# Lattice parameter a and maximum zone-centre phonon frequency without LO shift of crystals of space group P3m1 that contain sulfur

The following table holds calculated values. It gives the lattice parameter a and maximum zone-centre phonon frequency without LO shift for 10 crystals of space group P3m1 that contain sulfur. The calculations used PBEsol in SIESTA. The formula of each crystal gives its mean atomic mass. No calculation is involved in that value.

```
crystal    a (Å)  max. phonon at Γ, no LO shift (cm⁻¹)  mean atomic mass (u)
Zn4TeS3     3.94                                   346                    61
MgZnSeS     4.01                                   345                    50
Zn3CdTeS3   4.02                                   341                    67
Zn2TeS      4.07                                   309                    73
Cd2SeS      4.20                                   269                    84
Cd4Se3S     4.27                                   281                    90
Hg2SeS      4.28                                   256                   128
CdHg3TeS3   4.28                                   286                   117
Hg4TeS3     4.30                                   286                   128
Hg4Se3S     4.33                                   262                   134
```

Among these crystals, the maximum zone-centre phonon frequency without LO shift is highest for Zn4TeS3 (346 cm⁻¹). It is lowest for Hg2SeS (256 cm⁻¹). In most cases, the crystal with the higher maximum zone-centre phonon frequency without LO shift has the lower mean atomic mass. Compare Hg4TeS3 with Cd2SeS. The maximum zone-centre phonon frequency without LO shift is higher for Hg4TeS3 (286 cm⁻¹ against 269 cm⁻¹). The mean atomic mass is higher for Hg4TeS3 (128 u against 84 u). This runs against the tendency. Consider the 4 crystals that contain zinc. Their maximum zone-centre phonon frequency without LO shift has a mean of 335 cm⁻¹. The other crystals have a mean maximum zone-centre phonon frequency without LO shift of 273 cm⁻¹.